Calculated with PBEsol in VASP, the net spin moment per atom and formation energy of 10 crystals that contain manganese are collected in the table below.

```
crystal             net moment per atom (μB)  formation energy (eV/atom)
Mn3W3B4 (Amm2)                          0.48                     -0.4521
MnCo2Sn3 (Imma)                         0.50                     -0.1343
La2HfMnO6 (P4/mmm)                      0.26                     -3.0238
Sr3VMnO8 (R3m)                          0.15                     -2.6717
Li2Nb3MnO8 (R3m)                        0.15                     -2.3594
TiMnNiO4 (Imma)                         0.96                     -1.9100
MnFe2 (Cmme)                            1.68                      0.0397
CaMnO3 (Pnma)                           0.60                     -2.4037
SrMnNiAs2 (I-4m2)                       0.58                     -0.6324
MnFeCoNi9 (Amm2)                        1.13                     -0.0454
```

Taken over the whole table, a larger net spin moment per atom is mostly found together with a higher formation energy. The tendency does not hold for Mn3W3B4 and CaMnO3. Of the two, Mn3W3B4 has the higher formation energy (-0.4521 eV/atom against -2.4037 eV/atom), while its net spin moment per atom is smaller: 0.48 μB against 0.60 μB. Averaged over the 5 crystals that contain oxygen, the net spin moment per atom comes to 0.42 μB. For the others the mean is 0.87 μB.

It remains open from calculations of this kind whether all these crystals can be made, since some exist only on paper.